The values of Debye temperature, lattice parameter a and elastic constant C11 in this table are calculated, not measured. They come from RPBE runs in VASP 6.6.1 for 10 crystals with the rock-salt structure.

```
crystal  elastic Debye temperature (K)  a (Å)  C11 (GPa)
PbTe                             170.4  6.642         92
SnTe                             210.6  6.476        103
PbS                              220.4  6.062        114
GeTe                             273.8  6.073        134
YS                               354.5  5.571        212
ScN                              854.7  4.552        355
CrN                              697.0  4.198        376
ZrN                              639.8  4.619        501
TiN                              888.9  4.276        542
HfN                              482.3  4.560        556
```

The highest Debye temperature here is 888.9 K, for TiN. The lowest is 170.4 K, for PbTe. Where the Debye temperature is higher, the lattice parameter a is mostly smaller. Compare GeTe with PbS. The Debye temperature of GeTe is higher, at 273.8 K versus 220.4 K. Its lattice parameter a, at 6.073 Å versus 6.062 Å, is larger all the same. GeTe 273.8 K, SnTe 210.6 K, PbTe 170.4 K: one element is replaced by the one below it in the same group. The Debye temperature goes down every time. Split the table into the 5 crystals that contain nitrogen and the rest. The mean Debye temperature is 712.5 K for the first group and 245.9 K for the second.